For 14 crystals of three elements, the density and mean nearest-neighbour distance listed in the table are results of calculations carried out with MACE at the MACE-MPA-0 level.

```
crystal    structure  density (g/cm³)  mean nearest-neighbour distance (Å)
NaMg14Ta       P-6m2            2.514                               3.0895
Mg4SiGe       P4/mmm            2.543                               2.7566
Na3Li5Se4      P-43m            2.670                               2.7315
Mg3Ni3As4      P-43m            4.841                               2.4620
NbAl4Mo         F222            5.131                               2.7161
SnSbO4         I-4m2            5.645                               2.1093
MgHg2Te3       I-4m2            6.162                               2.8546
VMn2Al        P4/mmm            6.321                               2.5212
TaNbSe8         P422            6.518                               2.5869
LaMg2Ni9        R-3m            7.223                               2.5135
LuGaO3           R3m            7.497                               2.0962
ZrWC2           P3m1            8.849                               2.1096
ZrTa2C3         Immm           11.557                               2.2435
Ta3CN2          Amm2           14.013                               2.0931
```

Of the crystals in the table, NaMg14Ta has the largest mean nearest-neighbour distance, at 3.0895 Å, while Ta3CN2 has the smallest, at 2.0931 Å. Taken together, the entries show the mean nearest-neighbour distance falling as the density grows in most cases, so that a higher density mostly goes with a smaller mean nearest-neighbour distance. One pair that goes against it is LaMg2Ni9 and SnSbO4. Although LaMg2Ni9 has the higher density, 7.223 g/cm³ compared with 5.645 g/cm³, its mean nearest-neighbour distance of 2.5135 Å is larger than the 2.1093 Å of SnSbO4.